This table holds the shear modulus, elastic constant C11 and transverse speed of sound for 6 crystals that contain scandium. None of it is measured: the numbers were computed with r2SCAN+SOC, using VASP.

```
crystal	structure	shear modulus (GPa)	C11 (GPa)	transverse speed of sound (km/s)
ScN	rock salt	169	423	6.29
Sc2AlGaN4	P4/mmm	163	467	5.78
Sc2AlInN4	P4/mmm	143	427	5.17
ScAl3	Cu3Au type	78	193	5.04
ScF3	ReO3 type	44	260	4.12
ScIn3	Cu3Au type	25	102	1.88
```

No crystal in the table has a transverse speed of sound above that of ScN (6.29 km/s) or below that of ScIn3 (1.88 km/s). Every crystal holds the same rank in transverse speed of sound as it does in shear modulus. Split the table in two: the 3 crystals that contain nitrogen average 5.75 km/s in transverse speed of sound, and the rest average 3.68 km/s.